# Crystals that contain hafnium: transverse speed of sound, elastic constant C13 and density of states near the Fermi level

Below are 12 crystals that contain hafnium with their transverse speed of sound, elastic constant C13 and density of states near the Fermi level. I computed every value in the unnamed code at the r2SCAN level.

| crystal | transverse speed of sound (km/s) | C13 (GPa) | DOS within 0.2 eV of the Fermi level (states/eV per atom) |
|---|---|---|---|
| LiHf2 (I4/mmm) | 1.75 | 41.3 | 0.52 |
| HfTiAsC (P4/mmm) | 3.57 | 55.0 | 0.40 |
| HfVB2 (P4/mmm) | 3.69 | 67.5 | 0.36 |
| Hf5Se4 (I4/m) | 2.20 | 73.9 | 0.43 |
| HfTi2C3 (I4/mmm) | 4.90 | 116.2 | 0.13 |
| ZrHfTi2N4 (I-4m2) | 4.61 | 125.6 | 0.39 |
| Zr2HfTaN4 (P-6m2) | 3.96 | 147.7 | 0.35 |
| HfRuN (P3m1) | 2.23 | 149.5 | 0.67 |
| HfAl2W3C2 (P3m1) | 3.21 | 151.6 | 0.36 |
| Hf2NbC2N (P3m1) | 4.08 | 153.6 | 0.25 |
| Hf2NbCN2 (P3m1) | 3.94 | 173.4 | 0.28 |
| HfMo3N4 (P-6m2) | 3.74 | 212.4 | 0.48 |

As a rule, the transverse speed of sound is lower where the density of states near the Fermi level is higher, though not in every case. ZrHfTi2N4 has a higher density of states near the Fermi level than Hf2NbCN2 (0.39 states/eV per atom against 0.28 states/eV per atom), yet its transverse speed of sound is higher (4.61 km/s against 3.94 km/s). The 5 crystals that contain carbon have a mean density of states near the Fermi level of 0.28 states/eV per atom, the others one of 0.46 states/eV per atom.